Each row holds one of 7 crystals of space group R-3m, together with its density, volume per atom and net spin moment per atom. The values come from rev-vdW-DF2 calculations run in VASP.

| crystal | density (g/cm³) | volume per atom (Å³) | net moment per atom (μB) |
|---|---|---|---|
| CoCl2 | 3.60 | 19.9 | 1.00 |
| AlCo | 5.87 | 12.1 | 0.30 |
| MnBi2S4 | 6.10 | 23.4 | 0.71 |
| CoI2 | 6.50 | 26.7 | 0.33 |
| CoSb2Te4 | 7.02 | 27.5 | 0.11 |
| MnBi2Se4 | 7.13 | 26.2 | 0.71 |
| MnBi2Te4 | 7.39 | 31.6 | 0.71 |

Of all entries, CoCl2 has the largest net spin moment per atom (1.00 μB) and CoSb2Te4 the smallest (0.11 μB). Sorting the entries by volume per atom does not put them in any recognisable order of net spin moment per atom.

Similar volume per atom (26.7 Å³ for CoI2, 26.2 Å³ for MnBi2Se4) goes here with a clearly different net spin moment per atom (0.33 μB and 0.71 μB). The 3 crystals that contain bismuth have a mean net spin moment per atom of 0.71 μB. For the others, the mean is 0.43 μB.